We tabulate the work function and density of states near the Fermi level for 10 films with (0001) faces. Every entry was calculated. The method is MS2, and the program is GPAW 26.7.0. A separate relaxation with PBEsol gave the crystal structures.

```
crystal	crystal structure	film	work function (eV)	DOS within 0.2 eV of the Fermi level (states/eV per atom)
RhIr(0001)	–	9 Å, Ir at the surface	5.7	1.512
CdPb(0001)	–	12 Å, Cd at the surface	3.9	0.484
Pd2Rh3(0001)	–	11 Å, Pd at the surface	5.2	1.851
Rh(0001)	–	9 Å, Rh at the surface	5.3	2.033
Ru(0001)	hcp	12.7 Å	5.1	0.976
Ti(0001)	hcp	18.3 Å	4.6	1.208
Ag(0001)	P6_3/mmc	16.3 Å	4.6	0.293
Pb(0001)	–	12 Å, Pb at the surface	3.9	0.512
SnPb(0001)	–	12 Å, Sn at the surface	4.2	0.544
TaGe2(0001)	P6_222	11.2 Å	4.4	0.699
```

Crystals with a higher density of states near the Fermi level mostly have a larger work function as well. This is a tendency, not a strict rule. Compare SnPb(0001) with Ag(0001). The density of states near the Fermi level is higher for SnPb(0001), at 0.544 states/eV per atom against 0.293 states/eV per atom. The work function of SnPb(0001), 4.2 eV, is nevertheless smaller than that of Ag(0001), 4.6 eV. Split the table by whether the crystals contain rhodium. The 3 that do have a mean work function of 5.4 eV. The rest have 4.4 eV.